Listed here are 15 point defects in crystals that contain niobium together with their outward shift of the neighbours and defect formation energy, which were computed with PBEsol using VASP.

```
crystal	crystal structure	defect	mean outward shift of neighbours (Å)	defect formation energy (eV)
NbSiC2	P3m1	Si-on-Nb antisite, cell of 36 atoms	-0.17	-0.5
Ti2TaNbRu4	R-3m	Nb-on-Ru antisite (next to 1 Nb, 3 Ta and 4 Ti), cell of 32 atoms	-0.01	-0.1
Ta4NbN5	P-6m2	Nb-on-Ta antisite (site 2 of 2), cell of 40 atoms	0.01	-0.1
TiNbAl5Cu	P4/mmm	Nb-on-Ti antisite, cell of 32 atoms	0.01	0.0
HfTa2NbC4	I4/mmm	Nb-on-Ta antisite, cell of 32 atoms	0.01	0.1
Hf2NbMoN4	P-6m2	Mo-on-Hf antisite, cell of 32 atoms	-0.02	2.2
Nb2SnC	P6_3/mmc	C vacancy, cell of 31 atoms	-0.01	2.2
KSrNbPO6	F-43m	Sr vacancy, cell of 39 atoms	0.03	2.3
Ti2NbMoN4	P3m1	N vacancy (next to 3 Nb and 3 Ti), cell of 31 atoms	0.05	3.7
BaNb2PbO6	Fm-3m	Pb-on-Nb antisite, cell of 30 atoms	0.23	4.3
K2NbSbO6	Pmm2	O vacancy (site 3 of 5), cell of 29 atoms	0.19	4.5
Sr2NbRuO6	I4/m	Sr vacancy, cell of 29 atoms	0.04	4.9
NaLiNb2O6	R3	O vacancy (4-fold site), cell of 39 atoms	0.03	5.9
TiTaNbN3	P-6	Ti vacancy, cell of 35 atoms	0.08	6.5
TaNbO5	Amm2	Nb vacancy, cell of 27 atoms	0.35	15.4
```

In general, a larger outward shift of the neighbours goes along with a higher defect formation energy in this set. This is not without exceptions. The Nb-on-Ta antisite in Ta4NbN5, whose outward shift of the neighbours of 0.01 Å is larger than that of the Mo-on-Hf antisite in Hf2NbMoN4 (-0.02 Å), has a defect formation energy of -0.1 eV, which is lower than the 2.2 eV of the Mo-on-Hf antisite in Hf2NbMoN4. A mean outward shift of the neighbours of 0.14 Å is found for the 6 crystals that contain oxygen, against -0.01 Å for all other entries. The outward shift of the neighbours is largest for the Nb vacancy in TaNbO5, at 0.35 Å, and smallest for the Si-on-Nb antisite in NbSiC2, at -0.17 Å. The defects are neutral, and their energies refer to atoms exchanged with the pure elements.